Data on electron affinity, mean nearest-neighbour distance and minimum direct gap for films that contain indium

This table gives the electron affinity, mean nearest-neighbour distance and minimum direct gap of 14 films that contain indium. Every value was computed with PBE using CP2K.

\begin{tabular}{lrrrrr}
\hline
crystal & crystal structure & film & electron affinity (eV) & mean nearest-neighbour distance (Å) & minimum direct gap (eV) \\
\hline
InSb(110) & zinc blende & 4.7 Å & 3.79 & 2.837 & 1.3 \\
AgInTe2(110) & I-42d & 4.5 Å & 3.91 & 2.764 & 1.5 \\
GaInAs2(11-20) & R3m & 8.3 Å & 3.91 & 2.533 & 0.9 \\
InP(10-10) & wurtzite & 3.6 Å & 3.76 & 2.526 & 1.7 \\
GaInAsP(11-20) & P3m1 & 8.1 Å & 3.84 & 2.462 & 1.3 \\
In2AsN(110) & – & 9 Å, N at the surface & 4.59 & 2.316 & 0.2 \\
YScIn2N4(010) & – & 9 Å, Y at the surface & 2.09 & 2.257 & 2.0 \\
In2PN(11-20) & P3m1 & 7.8 Å & 4.64 & 2.243 & 0.7 \\
AlInTeC(11-20) & R3m & 7.2 Å & 4.18 & 2.201 & 0.7 \\
InN(110) & – & 11 Å, In at the surface & 4.87 & 2.146 & 0.4 \\
GaInN2(010) & Pmc2\_1 & 11.8 Å & 4.59 & 2.011 & 0.5 \\
AlInCdO4(11-20) & R3m & 6.7 Å & 4.86 & 1.982 & 1.2 \\
Ga5In3Sb2N10(11-20) & – & 8 Å, Sb at the surface & 3.64 & 1.980 & 1.4 \\
Ga5In3As2N10(11-20) & – & 8 Å, As at the surface & 3.91 & 1.965 & 1.2 \\
\hline
\end{tabular}

Sorting by electron affinity shows a tendency: the larger the electron affinity, the smaller the minimum direct gap, with some departures. Consider AlInCdO4(11-20) and AlInTeC(11-20). Although the electron affinity of AlInCdO4(11-20) is larger (4.86 eV against 4.18 eV), its minimum direct gap is larger: 1.2 eV against 0.7 eV. The comparison of AgInTe2(110) with InSb(110) runs against the tendency too: electron affinity is 3.91 eV for AgInTe2(110) and 3.79 eV for InSb(110), so AgInTe2(110) has the larger electron affinity, but minimum direct gap is 1.5 eV for AgInTe2(110) and 1.3 eV for InSb(110), which makes it larger for AgInTe2(110).